Density of states near the Fermi level and change in volume per atom of point defects in crystals that contain tungsten

The table below lists density of states near the Fermi level and change in volume per atom for 11 point defects in crystals that contain tungsten, all calculated with PBEsol in GPAW.

| crystal | crystal structure | defect | DOS within 0.4 eV of the Fermi level (states/eV per atom) | change in volume (%) |
|---|---|---|---|---|
| W2C | P-31m | Cl-doped, cell of 27 atoms | 0.567 | 3.70 |
| Ta2NbWC4 | P3m1 | Bi-doped, cell of 32 atoms | 0.273 | 2.87 |
| W2Si3Ge | P2/m | Sb-doped, cell of 24 atoms | 0.191 | 2.19 |
| Al5CuWMo | P4/mmm | Hf-doped, cell of 32 atoms | 0.295 | 1.66 |
| WB2 | P6_3/mmc | 25% Ta | 0.262 | 1.52 |
| VWC2 | Pmm2 | 12.5% B | 0.733 | 1.27 |
| WSiC2 | P6_3mc | Al-doped, cell of 32 atoms | 0.366 | 0.91 |
| W4Si5Ge3 | Amm2 | As-doped, cell of 36 atoms | 0.196 | 0.67 |
| ZrWN2 | P-6 | 16.7% Hf | 0.162 | -0.11 |
| TaW | Cmmm | 25% Mo | 0.701 | -0.24 |
| Hf3W3Sb2 | R32 | 25% Ge | 0.605 | -1.48 |

Comparing density of states near the Fermi level with change in volume per atom across the table, I don't see a clear pattern. Averaged over the 4 crystals that contain carbon, the change in volume per atom is 2.19 %, compared with 0.60 % for the rest. The largest change in volume per atom in the table belongs to Cl-doped W2C at 3.70 %, and the smallest to Hf3W3Sb2 with 25% Ge at -1.48 %.